This table holds calculated volume per atom and density for 8 crystals of the CdI2 type. The method is revPBE+D3(BJ), and the program is VASP 6.6.1.

| crystal | volume per atom (Å³) | density (g/cm³) |
|---|---|---|
| CrF2 | 12.74 | 3.91 |
| TaSe2 | 20.22 | 9.28 |
| ZrS2 | 20.95 | 4.10 |
| PtS2 | 16.40 | 8.75 |
| TiTe2 | 24.21 | 6.93 |
| SnSe2 | 24.78 | 6.18 |
| PtSe2 | 19.09 | 10.24 |
| Ta2N | 13.13 | 15.85 |

Here volume per atom says little about density. To get the density in g/cm³, divide the mean atomic mass (u) by the volume per atom (Å³) and multiply by 1.6605. The 3 crystals that contain selenium have a mean volume per atom of 21.36 Å³. The others average 17.49 Å³. The largest volume per atom belongs to SnSe2 (24.78 Å³), the smallest to CrF2 (12.74 Å³).